A table of band gap, electron affinity and ionisation energy for films that contain sulfur

We worked through 14 films that contain sulfur in GPAW 26.7.0, computing the band gap, electron affinity and ionisation energy of each with r2SCAN, and the results went into the table below.

| crystal | crystal structure | film | band gap (eV) | electron affinity (eV) | ionisation energy (eV) |
|---|---|---|---|---|---|
| Pb3Se2S(001) | Immm | 19.2 Å | 0.48 | 4.12 | 4.6 |
| ZrS2(100) | Pca2_1 | 6.4 Å | 1.51 | 3.08 | 4.6 |
| HfSnS4(110) | Imma | 5.2 Å | 1.56 | 4.69 | 6.2 |
| Cd3Se2S(010) | Cmc2_1 | 11.0 Å | 1.63 | 4.39 | 6.0 |
| HgPbS2(11-20) | R3m | 8.2 Å | 1.70 | 3.68 | 5.4 |
| CdHgS2(100) | Pmn2_1 | 8.5 Å | 1.72 | 4.44 | 6.2 |
| InCuSeS(010) | Cc | 4.0 Å | 1.77 | 3.82 | 5.6 |
| TlBS3(010) | P2_1/c | 17.6 Å | 2.09 | 2.87 | 5.0 |
| GaInTeS2(010) | Imm2 | 15.0 Å | 2.12 | 3.39 | 5.5 |
| Tl3AsSe2S(010) | Cm | 4.8 Å | 2.22 | 2.49 | 4.7 |
| K2S(111) | antifluorite | 4.2 Å | 2.36 | 0.88 | 3.2 |
| BiSI(010) | Pnma | 8.4 Å | 2.42 | 3.89 | 6.3 |
| Zn2TeS(11-20) | R3m | 4.0 Å | 3.15 | 2.84 | 6.0 |
| SrSO3(010) | P2_1/m | 10.5 Å | 4.50 | 1.46 | 6.0 |

The largest band gap in the table belonged to SrSO3(010) (4.50 eV), and the smallest band gap belonged to Pb3Se2S(001) (0.48 eV). We saw electron affinity run against band gap in the main, so that a larger band gap usually went with a smaller electron affinity. Take CdHgS2(100) and ZrS2(100). CdHgS2(100) had a larger band gap (1.72 eV vs. 1.51 eV) but a larger electron affinity (4.44 eV vs. 3.08 eV), which went against the trend.